### Density, minimum optical phonon frequency, shear modulus and elastic constant C12 of crystals that contain scandium: calculated values

For 9 crystals that contain scandium, the density, minimum optical phonon frequency, shear modulus and elastic constant C12 were calculated with PET-MAD-S 1.6 using UPET, and the values are given below.

```
crystal     structure  density (g/cm³)  min. optical phonon at Γ (cm⁻¹)  shear modulus (GPa)  C12 (GPa)
ScBN2          P4/mmm              3.7                           -723.5               136.24       43.0
ScZrH4           R-3m              4.2                            185.5                62.51       53.9
Sc4C3            R-3m              3.2                            136.4                55.79       87.5
ScAl2GaN4         R3m              5.0                            133.9               159.15      139.3
Sc2GeS           R-3m              4.1                            190.7                48.91       37.4
LaScAlN3         P3m1              5.7                            105.6                82.51      122.6
Sc4Te2Se         R-3m              5.0                             64.4                30.07       35.3
ScTaP2          P-3m1              6.8                            104.7                78.75       78.5
Cs2ScAgCl6     P4/mmm              3.5                             37.4                12.61       18.5
```

Crystals with a higher shear modulus tend to have a higher elastic constant C12 as well. This tendency is not followed by ScBN2 and Sc4C3. Although ScBN2 has the higher shear modulus (136.24 GPa, compared with 55.79 GPa for Sc4C3), its elastic constant C12 of 43.0 GPa is lower than the 87.5 GPa of Sc4C3. Averaged over the 3 crystals that contain nitrogen, the elastic constant C12 is 101.6 GPa, while the remaining crystals average 51.9 GPa.

Where a phonon frequency in the table is negative, it is imaginary, and the structure is thereby shown not to be stable in this form.